This table lists effective hole mass, minimum direct gap, density and mean nearest-neighbour distance for 9 crystals that contain gallium. All values were calculated with PBE+D3(BJ) in CP2K 2026.2.

```
crystal   structure  hole mass (mₑ)  minimum direct gap (eV)  density (g/cm³)  mean nearest-neighbour distance (Å)
Ga2O3          Ia-3            1.96                    2.332             6.03                                1.964
GaCuS2        I-42d            0.32                    0.710             4.41                                2.289
GaIn3S4          Pm            0.25                    0.704             4.52                                2.464
GaInSe2         R3m            0.12                    0.318             5.25                                2.578
AlGa3P4         R3m            0.23                    1.755             3.67                                2.360
AlGa2As3     P6_3mc            0.13                    0.661             4.70                                2.461
GaP            R-3m            0.21                    1.195             4.10                                2.291
GaAlP2          R3m            0.27                    1.897             3.24                                2.360
AlGa3P4        Pmm2            0.24                    1.690             3.68                                2.357
```

The effective hole mass ranges from 0.12 mₑ for GaInSe2 to 1.96 mₑ for Ga2O3. The minimum direct gaps mostly follow the effective hole masses. A crystal with a larger effective hole mass usually has a larger minimum direct gap. GaCuS2 and AlGa3P4 (R3m) are one exception to this. The effective hole mass of GaCuS2 is larger (0.32 mₑ against 0.23 mₑ). Its minimum direct gap is smaller (0.710 eV against 1.755 eV).